## Data memo: band gaps of crystals of space group P4_12_12

Scope: 12 crystals of space group P4_12_12. Quantities: band gaps. Method: HSE06@PBE, run in GPAW 26.7.0. The crystal structures were relaxed beforehand with a different method, PBEsol. No calculation is needed for the mean atomic mass, which follows from the formula.

| crystal | band gap (eV) | mean atomic mass (u) |
|---|---|---|
| GeF2 | 5.0 | 36.88 |
| LiGaO2 | 5.0 | 27.17 |
| SiO2 | 7.4 | 20.03 |
| SiSe2 | 2.3 | 62.01 |
| SnF2 | 4.1 | 52.24 |
| PbF2 | 5.4 | 81.73 |
| LiInO2 | 3.2 | 38.44 |
| ZnP2 | 2.1 | 42.44 |
| TeO2 | 4.0 | 53.20 |
| CO2 | 9.1 | 14.67 |
| LiAlO2 | 6.4 | 16.48 |
| NaAlO2 | 5.4 | 20.49 |

CO2 has the largest band gap in the table, 9.1 eV, and ZnP2 the smallest, 2.1 eV. Crystals with a higher mean atomic mass mostly have a smaller band gap. The tendency does not hold for PbF2 and LiInO2. Although PbF2 has the higher mean atomic mass, 81.73 u against 38.44 u, its band gap of 5.4 eV is larger than the 3.2 eV of LiInO2. For the 7 crystals that contain oxygen, the mean band gap is 5.8 eV, compared with 3.8 eV for the others. The series LiAlO2 6.4 eV, LiGaO2 5.0 eV, LiInO2 3.2 eV replaces one element by the next one down its group. The band gap decreases at every step.